Crystals that contain zinc compared by elastic constant C13, elastic constant C11, mean nearest-neighbour distance and formation energy

VASP calculations with rev-vdW-DF2 give the elastic constant C13, elastic constant C11, mean nearest-neighbour distance and formation energy of the 8 crystals that contain zinc listed here.

```
crystal          C13 (GPa)  C11 (GPa)  mean nearest-neighbour distance (Å)  formation energy (eV/atom)
Zn3H4O5 (P-3m1)       21.9        156                                 1.36                       -1.24
ZnPbO2 (P4mm)         20.4        117                                 2.12                       -1.18
MgZnCl4 (P-4m2)       13.1         51                                 2.32                       -1.61
ZnSnS2 (R3m)           9.6         81                                 2.44                       -0.56
ZnSnSeS (R3m)         11.5         77                                 2.50                       -0.51
ZnSnTe2 (P4mm)        11.9         48                                 2.84                       -0.04
MgZn3I8 (P-3m1)        7.3         50                                 2.87                       -0.93
Mg3ZnI8 (P-3m1)        6.9         48                                 2.90                       -1.23
```

A larger mean nearest-neighbour distance tends to go with a lower elastic constant C13. One departure: ZnSnTe2 exceeds ZnSnS2 in mean nearest-neighbour distance (2.84 Å against 2.44 Å), while its elastic constant C13 of 11.9 GPa is higher than the 9.6 GPa of ZnSnS2. A mean elastic constant C13 of 9.1 GPa holds for the 3 crystals that contain magnesium, compared with 15.1 GPa for the others.